Crystals that contain chlorine compared by densities

For 16 crystals that contain chlorine, the densities below were computed with PBE+D3(BJ) using VASP 6.6.1. The mean atomic mass follows directly from the formula.

```
crystal      structure  density (g/cm³)  mean atomic mass (u)
P5Cl2             R-3m              3.0                  32.3
AsPN2Cl4            Cm              2.4                  34.5
GaCuCl4           Cmmm              3.7                  45.8
NaInCl4           P3m1              3.2                  46.6
Ti2As3P2Cl3         Cm              4.0                  48.9
LiLaPCl            R3m              3.7                  53.1
ZrHfCl8             P2              3.4                  55.3
LaSbN2Cl2         Pmm2              4.5                  59.9
Rb2CdCl4        I4/mmm              3.2                  60.7
ZrBr2Cl2           P-1              3.5                  64.4
ReMoP2Cl2        P-6m2              7.0                  69.2
ZnHgNCl           P3m1              6.2                  78.9
RuWAs2Cl2        P-6m2              7.8                  84.3
Hf2Br3Cl3           Cm              5.6                  87.9
TlAuCl4           C2/m              5.6                  90.5
BiSbI3Cl3           P3              4.7                 102.2
```

In most pairs of crystals, the one with the higher density also has the higher mean atomic mass. GaCuCl4 goes against this: its density is higher than that of Rb2CdCl4 (3.7 g/cm³ against 3.2 g/cm³), yet its mean atomic mass is lower (45.8 u against 60.7 u). The lower density of Rb2CdCl4 comes from its larger volume per atom, 31.5 Å³ against 20.8 Å³ for GaCuCl4. This outweighs its heavier atoms. ReMoP2Cl2 and BiSbI3Cl3 form one more exception, as ReMoP2Cl2 has the higher density of the two (7.0 g/cm³ and 4.7 g/cm³) but a lower mean atomic mass (69.2 u and 102.2 u). BiSbI3Cl3 is less dense than ReMoP2Cl2 although its atoms are heavier, because they take up more room: 36.0 Å³ per atom against 16.5 Å³. Of all entries, RuWAs2Cl2 has the highest density, at 7.8 g/cm³, while AsPN2Cl4 has the lowest, at 2.4 g/cm³.